Calculated substitution energy and density of states near the Fermi level for bismuth-doped crystals

This entry collects substitution energy and density of states near the Fermi level of 15 bismuth-doped crystals. We calculated everything with HSE06, using the unnamed plane-wave code.

| crystal | crystal structure | defect | substitution energy (eV) | DOS within 0.4 eV of the Fermi level (states/eV per atom) |
|---|---|---|---|---|
| MoP | WC type | Bi-doped, cell of 36 atoms | 6.446 | 0.3 |
| IrSn2 | fluorite | Bi-doped, cell of 24 atoms | 0.642 | 0.4 |
| BaZnPdSb2 | P4/nmm | Bi-doped, cell of 30 atoms | 0.312 | 0.2 |
| TaC | rock salt | Bi-doped, cell of 54 atoms | 7.749 | 0.2 |
| CaCuO2 | P4/mmm | Bi-doped, cell of 32 atoms | 4.274 | 0.1 |
| WN | WC type | Bi-doped, cell of 36 atoms | 3.123 | 0.3 |
| Mo3Sn | Pm-3n | Bi-doped, cell of 32 atoms | 1.728 | 0.5 |
| RhSn2 | I4/mcm | Bi-doped, cell of 24 atoms | 0.650 | 0.3 |
| W2B | I4/mcm | Bi-doped, cell of 24 atoms | 5.516 | 0.4 |
| MoN | WC type | Bi-doped, cell of 36 atoms | 5.053 | 0.4 |
| Ti | P6/mmm | Bi-doped, cell of 36 atoms | 0.290 | 0.7 |
| Ir5Sn7 | I4mm | Bi-doped, cell of 36 atoms | 0.607 | 0.2 |
| Al | fcc | Bi-doped, cell of 36 atoms | 1.615 | 0.4 |
| CdO | rock salt | Bi-doped, cell of 32 atoms | 1.111 | 0.0 |
| ScInTe2 | R3m | Bi-doped, cell of 28 atoms | 1.736 | 0.1 |

Bi-doped TaC comes out with the highest substitution energy, 7.749 eV. The lowest substitution energy belongs to Bi-doped Ti, at 0.290 eV. Substitution energy and density of states near the Fermi level look unrelated in this set, at least as far as we can tell from the table. Mean substitution energy: 0.907 eV for the 4 crystals that contain tin, 3.384 eV for all others. A close match in substitution energy doesn't mean a close density of states near the Fermi level. Compare Bi-doped Mo3Sn (1.728 eV, 0.5 states/eV per atom) with Bi-doped ScInTe2 (1.736 eV, 0.1 states/eV per atom).

We treat the defects as neutral and give their energies for exchange of atoms with the pure elements.